# Calculated density of states near the Fermi level, substitution energy, distance to the site's neighbours and change in volume per atom of tantalum-doped crystals

The following table lists 9 tantalum-doped crystals together with their density of states near the Fermi level, substitution energy, distance to the site's neighbours and change in volume per atom, values that were obtained from r2SCAN calculations carried out in the unnamed plane-wave code.

| crystal | crystal structure | defect | DOS within 0.4 eV of the Fermi level (states/eV per atom) | substitution energy (eV) | mean distance to neighbours (Å) | change in volume (%) |
|---|---|---|---|---|---|---|
| ZrN | rock salt | Ta-doped, cell of 54 atoms | 0.318 | 1.98 | 2.246 | −0.52 |
| Ti3PtSi4 | Pm | Ta-doped, cell of 32 atoms | 0.552 | 0.71 | 2.654 | 0.33 |
| TiSi2 | Cmcm | Ta-doped, cell of 30 atoms | 0.284 | 0.72 | 2.687 | 0.38 |
| HfCu2P2 | P-3m1 | Ta-doped, cell of 30 atoms | 0.206 | 2.14 | 2.612 | −0.94 |
| MoP | WC type | Ta-doped, cell of 36 atoms | 0.404 | −0.37 | 2.481 | 0.52 |
| VMoN2 | P-6m2 | Ta-doped, cell of 36 atoms | 0.451 | 0.36 | 2.132 | 1.45 |
| Zr4HfN4 | I4/m | Ta-doped, cell of 36 atoms | 0.370 | 0.77 | 2.226 | −0.76 |
| ZrHfN2 | P-6m2 | Ta-doped, cell of 36 atoms | 0.248 | 1.46 | 2.231 | −0.79 |
| W | bcc | Ta-doped, cell of 32 atoms | 0.430 | −0.55 | 2.767 | 0.33 |

Of all the crystals listed, Ta-doped HfCu2P2 shows the highest substitution energy (2.14 eV), while the lowest substitution energy belongs to Ta-doped W (−0.55 eV). As a rough tendency, rather than a strict rule, the change in volume per atom is smaller for those crystals whose substitution energy is higher. Ta-doped VMoN2 runs against this tendency: its substitution energy of 0.36 eV is higher than that of Ta-doped W (−0.55 eV), yet its change in volume per atom, 1.45 %, is larger than the 0.33 % found for Ta-doped W. Taken as a group, the 3 crystals that contain hafnium show a mean substitution energy of 1.46 eV, compared with 0.47 eV for the others.

Each defect is neutral, and its energy is calculated for atoms exchanged with the pure elements.